Computed mean nearest-neighbour distance, band gap and effective electron mass of crystals of four elements

We calculated the mean nearest-neighbour distance, band gap and effective electron mass of 10 crystals of four elements with PBEsol, using VASP, and collected the results in the table below. One limit to keep in mind: calculations of this kind do not show whether a crystal can be made, and some of these exist only on paper.

| crystal | structure | mean nearest-neighbour distance (Å) | band gap (eV) | electron mass (mₑ) |
|---|---|---|---|---|
| AlGaAu2S4 | I-4 | 2.32 | 0.317 | 0.082 |
| YAl2GaN4 | P2/m | 2.09 | 0.757 | 0.266 |
| MgSc4ZnS8 | F-43m | 2.43 | 0.869 | 0.351 |
| Li3InCo2O6 | C2/m | 1.97 | 0.929 | 1.746 |
| LuIn2BiO6 | P-3m1 | 2.16 | 1.174 | 0.396 |
| Sc2AlInS6 | R3 | 2.45 | 1.321 | 0.675 |
| K6HS2Cl | C2 | 2.84 | 2.227 | 0.660 |
| Zr2HfSnO8 | P-4m2 | 2.05 | 2.532 | 0.447 |
| Zr2TiSnO8 | C222 | 2.00 | 3.212 | 3.135 |
| CsRb2ScF6 | I4/m | 2.26 | 6.045 | 0.507 |

The band gap is largest for CsRb2ScF6 (6.045 eV) and smallest for AlGaAu2S4 (0.317 eV). As a rule of thumb for this table, the larger the effective electron mass, the larger the band gap, although the trend is not strict. For Li3InCo2O6 against Zr2HfSnO8 it works the other way: the larger effective electron mass belongs to Li3InCo2O6 (1.746 mₑ against 0.447 mₑ), but the band gap of Li3InCo2O6 is smaller (0.929 eV against 2.532 eV).